Using MACE 0.3.16 with MACE-MPA-0, I calculated the elastic constant C33, elastic constant C11 and Young's modulus of 7 crystals of 5 elements, and these are the values.

```
crystal,structure,C33 (GPa),C11 (GPa),Young's modulus (GPa)
ZrHfSiGeO8,I-4,298,389,238.8
ZrHfTiGeO8,I-4,282,360,88.8
LiTiSnBiO6,R3,170,199,134.2
ScAlGaInS6,R3,134,131,75.3
Al4Ga4As3PN4,R3m,181,125,87.3
Mg2ZnCdAgAu,P-6m2,92,114,50.4
Zn4Hg4Te3SeS4,P3m1,94,67,45.0
```

At the top of the range in elastic constant C33 is ZrHfSiGeO8 with 298 GPa, at the bottom Mg2ZnCdAgAu with 92 GPa. Crystals with a higher elastic constant C11 mostly have a higher elastic constant C33 as well. An exception to this tendency: LiTiSnBiO6 has an elastic constant C11 of 199 GPa, above the 125 GPa of Al4Ga4As3PN4, but its elastic constant C33 (170 GPa) is lower than that of Al4Ga4As3PN4 (181 GPa). The 3 crystals that contain oxygen have a mean elastic constant C33 of 250 GPa, the others one of 125 GPa.